Table of minimum direct gaps for crystals of two elements

The values below are calculated, not measured. They give the minimum direct gaps of 6 crystals of two elements, from HLE16 runs in VASP. The structures used here come from an earlier relaxation with r2SCAN. Unlike the other columns, the mean atomic mass follows directly from the formula.

```
crystal,structure,mean atomic mass (u),minimum direct gap (eV)
BeSe,zinc blende,43.99,5.0
Ta2O5,C2/c,63.13,3.1
BaSe3,P4/mbm,93.56,1.3
Si4Sn,C2/m,46.21,1.1
Ta2S5,C2/c,74.60,0.7
Ta2Se5,C2/c,108.11,0.3
```

- The minimum direct gap and the mean atomic mass tend to move in opposite ways. A larger minimum direct gap usually comes with a lower mean atomic mass.
- Among the departures from this tendency is Ta2O5. Its minimum direct gap of 3.1 eV exceeds the 1.1 eV of Si4Sn, whereas its mean atomic mass (63.13 u) is higher than the 46.21 u found for Si4Sn.
- BeSe has the largest minimum direct gap in the table, 5.0 eV. Ta2Se5 has the smallest, 0.3 eV.
- The minimum direct gap decreases steadily along Ta2O5 3.1 eV, Ta2S5 0.7 eV, Ta2Se5 0.3 eV. Here one element goes down a group of the periodic table.